So we have 17 point defects in crystals that contain indium. For each, the table shows the distance to the site's neighbours and change in volume per atom, calculated with PET-OMat-S. The code was UPET.

```
crystal     crystal structure                      defect  mean distance to neighbours (Å)  change in volume (%)
In8TeSeS6                  Cm                    6.25% Sn                           2.7866                  -1.7
ZrTiInC                 P-6m2                     12.5% V                           2.0930                  -0.7
CuInS2                  I-42d  Sc-doped, cell of 32 atoms                           2.4738                  -0.4
In6AsP5                  C222                      20% Ge                           2.6560                   2.7
Ga3InN4                  P3m1                       25% C                           2.0512                   2.8
In4SbAs3                  R3m                      25% Cd                           2.8086                  -1.5
In2Si2O7                 C2/m   S-doped, cell of 44 atoms                           2.0917                   2.5
AlIn3N4                    Pm   C-doped, cell of 32 atoms                           2.0997                   0.8
InAs                 wurtzite                      25% Si                           2.5268                  -5.4
AlIn5N6                 P-4m2                     8.33% C                           2.1063                   1.2
ScInN2                   P3m1                    16.7% Ti                           1.9600                  -2.3
GaIn3P4                  Amm2                    16.7% Sn                           2.5684                   0.7
Al5InAs3P3                 Cm                    16.7% Si                           2.4554                   0.1
AlIn2P3                  P3m1  Mg-doped, cell of 24 atoms                           2.5079                  -0.2
Al2GaInO6                  Cm  Ge-doped, cell of 30 atoms                           2.0065                   1.4
AlGaInN3                 P3m1                     5.56% C                           1.9760                   0.8
Al2GaInP4                P3m1                      25% Si                           2.5136                   3.1
```

What about the change in volume per atom and the distance to the site's neighbours? In this table I don't see a clear link between them. Average the change in volume per atom over the 5 crystals that contain gallium. You get 1.8 %. Over the rest, -0.4 %.